## The density of states near the Fermi level, defect formation energy, outward shift of the neighbours and maximum shift of a host atom of nitrogen vacancies from calculation

We calculated the density of states near the Fermi level, defect formation energy, outward shift of the neighbours and maximum shift of a host atom of 8 nitrogen vacancies with r2SCAN+D3(BJ) in the unnamed plane-wave code and list the results below.

```
crystal,crystal structure,defect,DOS within 0.4 eV of the Fermi level (states/eV per atom),defect formation energy (eV),mean outward shift of neighbours (Å),max. shift of a host atom (Å)
NbMoN2,P-6m2,"N vacancy, cell of 47 atoms",0.412,0.5,-0.06,0.072
WN,wurtzite,"N vacancy, cell of 35 atoms",0.624,1.7,-0.11,0.170
Ta2CN,P3m1,"N vacancy, cell of 35 atoms",0.383,2.0,-0.09,0.307
Ti3CN2,P-3m1,"N vacancy, cell of 23 atoms",0.353,3.3,0.06,0.063
ZrTi2N3,I4/mmm,"N vacancy (next to 2 Ti and 4 Zr), cell of 29 atoms",0.402,3.5,0.02,0.059
Nb3CN2,P-6m2,"N vacancy, cell of 23 atoms",0.329,4.3,0.02,0.025
TaNb3VN5,P3m1,"N vacancy (site 4 of 5), cell of 39 atoms",0.188,5.0,0.01,0.023
Sc5N4,R-3m,"N vacancy (site 1 of 2), cell of 35 atoms",0.367,5.1,0.06,0.079
```

Crystals with a higher density of states near the Fermi level tend to have a larger maximum shift of a host atom as well. The trend does not hold for the N vacancy in NbMoN2 relative to the N vacancy in Ta2CN. The density of states near the Fermi level is higher for the N vacancy in NbMoN2 (0.412 states/eV per atom) than for the N vacancy in Ta2CN (0.383 states/eV per atom), while the maximum shift of a host atom is smaller for the N vacancy in NbMoN2 (0.072 Å) than for the N vacancy in Ta2CN (0.307 Å). The 3 crystals that contain niobium have a mean maximum shift of a host atom of 0.040 Å, the others one of 0.136 Å. The smallest maximum shift of a host atom, 0.023 Å, belongs to the N vacancy in TaNb3VN5, and the largest, 0.307 Å, to the N vacancy in Ta2CN. The defects carry no charge, and their energies assume exchange of atoms with the pure elements.